Listed here are 8 crystals that contain silicon with their density of states near the Fermi level and formation energy. The values come from calculations with PBE, run in Quantum ESPRESSO 7.5. Unlike the other columns, the mean atomic mass requires no calculation beyond the formula.

```
crystal	structure	mean atomic mass (u)	DOS within 0.2 eV of the Fermi level (states/eV per atom)	formation energy (eV/atom)
HfTaSi	Fmmm	129	0.6	-0.644
Pd2Si	antifluorite	80	0.4	-0.612
Ni3RuSi4	Pm	49	0.2	-0.528
Ti2SiGe	C2/m	49	0.5	-0.497
Pt4Si3Ge	R3m	117	0.2	-0.474
W3Si4Ge2	C2/m	90	0.1	-0.173
W3SiGe5	Fmm2	105	0.3	0.022
ZnNi3Si	Pm-3m	54	0.6	0.287
```

The formation energy gives little guide to the density of states near the Fermi level here. Among the 4 crystals that contain germanium, the density of states near the Fermi level averages 0.3 states/eV per atom. The remaining crystals average 0.5 states/eV per atom.